This table covers 10 films that contain tantalum. It shows the work function and surface energy of each. The values were computed with PBEsol, using SIESTA.

| crystal | crystal structure | film | work function (eV) | surface energy (J/m²) |
|---|---|---|---|---|
| TaSnS2(11-20) | P6_3/mmc | 8.2 Å | 4.045 | 1.3 |
| TaWN2(11-20) | P3m1 | 9.1 Å | 4.108 | 1.5 |
| TaAs2(110) | C2/m | 9.3 Å | 5.063 | 1.6 |
| Ta2NbSi2Ge4(001) | C222 | 13.4 Å | 4.247 | 2.1 |
| TaSiC2(11-20) | P6_3mc | 4.8 Å | 4.095 | 2.1 |
| TaNbCN(11-20) | R-3m | 7.8 Å | 3.722 | 3.1 |
| LiTaO3(010) | Cmcm | 15.0 Å | 5.153 | 3.2 |
| TaWMo(110) | I4mm | 6.7 Å | 4.506 | 3.5 |
| ZrTa2C3(100) | P2_1/m | 5.5 Å | 3.287 | 3.6 |
| TaC(110) | rock salt | 4.7 Å | 4.074 | 3.9 |

The work function does not follow the surface energy in any clear way here. The work function ranges from 3.287 eV to 5.153 eV. The low end is ZrTa2C3(100). The high end is LiTaO3(010).